# Computed minimum direct gap and lattice parameter a for crystals of space group Pbam

For 10 crystals of space group Pbam I have computed the minimum direct gap and lattice parameter a with PBE, using VASP. The results are collected in the table below.

```
crystal,minimum direct gap (eV),a (Å)
Ca2GeO4,2.8,5.73
KCO2,2.7,6.21
HfPbO3,2.7,5.90
Mg2SnO4,2.7,5.21
Ca2SnO4,2.7,5.80
Ca2PbO4,1.7,5.89
Sr2PbO4,1.5,6.23
HfCd2O4,1.4,5.57
Zn2SnO4,1.1,5.26
Ta2S5,0.6,6.19
```

The minimum direct gap ranges from 0.6 eV for Ta2S5 to 2.8 eV for Ca2GeO4. I have looked for a pattern linking minimum direct gap and lattice parameter a in these data and found none that is clear. In the series Ca2GeO4 2.8 eV, Ca2SnO4 2.7 eV, Ca2PbO4 1.7 eV, where only one element changes, passing down a group of the periodic table, the minimum direct gap falls at each step.